Survey of band gap, minimum optical phonon frequency and density across crystals that contain oxygen

The table lists 9 crystals that contain oxygen with their band gap, minimum optical phonon frequency and density. All values were calculated with r2SCAN in the unnamed code.

| crystal | band gap (eV) | min. optical phonon at Γ (cm⁻¹) | density (g/cm³) |
|---|---|---|---|
| CaSO4 (Cmcm) | 6.918 | 61 | 2.97 |
| HfSnO4 (P2_1/c) | 3.328 | 91 | 8.09 |
| KLiTa2O6 (R32) | 3.034 | −164 | 6.96 |
| LuYIn2O6 (Imm2) | 2.662 | −124 | 7.41 |
| GaInO3 (R32) | 2.365 | 134 | 6.93 |
| BaCaSn2O6 (P4/mmm) | 2.066 | −114 | 6.28 |
| ScNbPb2O6 (P4/mmm) | 1.793 | −214 | 8.01 |
| BaSnO3 (cubic perovskite) | 1.565 | 132 | 7.16 |
| NaTe2O6 (Fd-3m) | 0.000 | −88 | 4.47 |

- The density spans a range from 2.97 g/cm³ for CaSO4 to 8.09 g/cm³ for HfSnO4.
- In this table, the density and the minimum optical phonon frequency show no clear relation.
- In density, KLiTa2O6 and GaInO3 are nearly alike, at 6.96 g/cm³ and 6.93 g/cm³. In minimum optical phonon frequency they differ clearly, at −164 cm⁻¹ and 134 cm⁻¹.

By convention, imaginary phonon frequencies appear in the table with a negative sign. Such a frequency means that this form of the structure is not stable.